Below you will find 11 crystals of space group P6_3/mmc. Their mean nearest-neighbour distances were calculated with r2SCAN, and VASP was the program used. Unlike the other columns, the mean atomic mass comes from the formula alone, not from the calculations.

| crystal | mean atomic mass (u) | mean nearest-neighbour distance (Å) |
|---|---|---|
| Na2S | 26.0 | 2.82 |
| CaRuO3 | 37.8 | 2.06 |
| TiMn2 | 52.6 | 2.45 |
| InCuO2 | 52.6 | 1.92 |
| LuGaO3 | 58.5 | 1.99 |
| TiZn2 | 59.5 | 2.62 |
| MgTe2 | 93.2 | 2.84 |
| Cs3CuO | 95.7 | 3.06 |
| MgAlAu2 | 111.3 | 2.69 |
| Ba3BiN | 127.0 | 2.92 |
| HgSn3 | 139.2 | 3.29 |

One trend stands out: when the mean atomic mass is higher, the mean nearest-neighbour distance is in most cases larger too. Not every pair follows it. Compare LuGaO3 and Na2S: the mean atomic mass of LuGaO3 is 58.5 u, that of Na2S is 26.0 u, but for the mean nearest-neighbour distance we find 1.99 Å for LuGaO3 and 2.82 Å for Na2S, so the mean nearest-neighbour distance of LuGaO3 is smaller. Looking down the column, HgSn3 has the largest mean nearest-neighbour distance in the table (3.29 Å), while InCuO2 has the smallest (1.92 Å).